Listed below are 11 crystals of two elements together with their Grüneisen parameter and longitudinal speed of sound. These values were obtained from r2SCAN calculations in VASP.

```json
[
  {"crystal": "Si3Pb", "structure": "Fmm2", "Grüneisen parameter at 300 K": 0.51, "longitudinal speed of sound (km/s)": 4.82},
  {"crystal": "AlN", "structure": "wurtzite", "Grüneisen parameter at 300 K": 0.75, "longitudinal speed of sound (km/s)": 10.92},
  {"crystal": "HgTe", "structure": "P3_221", "Grüneisen parameter at 300 K": 0.92, "longitudinal speed of sound (km/s)": 1.80},
  {"crystal": "La2O3", "structure": "R-3c", "Grüneisen parameter at 300 K": 1.01, "longitudinal speed of sound (km/s)": 5.14},
  {"crystal": "V2Al", "structure": "I4/mmm", "Grüneisen parameter at 300 K": 1.19, "longitudinal speed of sound (km/s)": 7.57},
  {"crystal": "SrSi2", "structure": "P4_332", "Grüneisen parameter at 300 K": 1.34, "longitudinal speed of sound (km/s)": 5.68},
  {"crystal": "SrS", "structure": "rock salt", "Grüneisen parameter at 300 K": 1.43, "longitudinal speed of sound (km/s)": 5.26},
  {"crystal": "V2In", "structure": "I4/mmm", "Grüneisen parameter at 300 K": 1.50, "longitudinal speed of sound (km/s)": 5.95},
  {"crystal": "MoP", "structure": "Pnma", "Grüneisen parameter at 300 K": 1.70, "longitudinal speed of sound (km/s)": 7.07},
  {"crystal": "MoP", "structure": "NiAs type", "Grüneisen parameter at 300 K": 1.92, "longitudinal speed of sound (km/s)": 7.74},
  {"crystal": "CdF2", "structure": "fluorite", "Grüneisen parameter at 300 K": 1.94, "longitudinal speed of sound (km/s)": 5.05}
]
```

At 10.92 km/s, the longitudinal speed of sound of AlN is the highest in this set. That of HgTe, at 1.80 km/s, is the lowest. The longitudinal speed of sound and the Grüneisen parameter of these crystals do not appear to be related in any clear way. The longitudinal speed of sound is nearly the same for La2O3 and CdF2 (5.14 km/s and 5.05 km/s), but their Grüneisen parameters differ clearly, at 1.01 and 1.94.